The elastic constant C44, Young's modulus and density of crystals that contain indium

For each of 11 crystals that contain indium, the table gives the elastic constant C44, Young's modulus and density as calculated with PET-MAD-S 1.6 in UPET 0.3.1.

```
crystal,C44 (GPa),Young's modulus (GPa),density (g/cm³)
BaInPt (P-6m2),20,32,8.28
InAuSb2 (P3m1),6,19,7.24
InBBiAs (R3m),33,90,6.92
ScInN2 (I4_1/amd),143,297,6.53
Y3InN4 (Pm-3m),115,277,6.37
Sr2VInO6 (P4/mmm),69,218,5.66
Ga3In2As4N (R3m),31,94,5.61
GaInSbAs (P3m1),23,72,5.50
NaIn5S8 (F-43m),27,43,4.31
NaInGeF6 (F-43m),11,36,3.79
Al2InP3 (P3m1),35,101,3.26
```

Judged from this table, Young's modulus and density are not related in any obvious manner.